Mean nearest-neighbour distance, elastic constant C33, elastic constant C44 and elastic constant C13 for a set of crystals that contain lithium

Calculations with UPET at the PET-MAD-S 1.6 level furnish the mean nearest-neighbour distance, elastic constant C33, elastic constant C44 and elastic constant C13 of the 9 crystals that contain lithium collected in the following table.

| crystal | mean nearest-neighbour distance (Å) | C33 (GPa) | C44 (GPa) | C13 (GPa) |
|---|---|---|---|---|
| SrLi4Se2Br2 (P4/mmm) | 2.63 | 39.4 | 8.81 | 15.6 |
| Li4AgI5 (I4/mmm) | 2.98 | 43.4 | 15.93 | 15.8 |
| Li5Sb (R32) | 2.82 | 47.3 | 14.42 | 11.8 |
| LiAg4Sb2 (R-3m) | 2.85 | 51.7 | 4.12 | 23.4 |
| LiBeAs (P6_3/mmc) | 2.41 | 58.1 | 17.72 | 12.3 |
| LiMg2GaS4 (I-42m) | 2.35 | 67.8 | 31.71 | 44.8 |
| Li4BrN (R-3m) | 2.11 | 77.8 | 26.34 | 13.1 |
| Li4PH (I4_1/a) | 2.01 | 78.7 | 27.50 | 12.5 |
| NaLiTaVO6 (R3) | 1.88 | 217.8 | 36.54 | 70.6 |

The mean nearest-neighbour distance and the elastic constant C33 broadly move in opposite directions: where the one is larger, the other is usually lower. Compare LiAg4Sb2 with SrLi4Se2Br2: the mean nearest-neighbour distance is larger for LiAg4Sb2 (2.85 Å, against 2.63 Å), whereas the elastic constant C33 is higher (51.7 GPa, against 39.4 GPa). Of the crystals in the table, Li4AgI5 has the largest mean nearest-neighbour distance, at 2.98 Å, and NaLiTaVO6 the smallest, at 1.88 Å.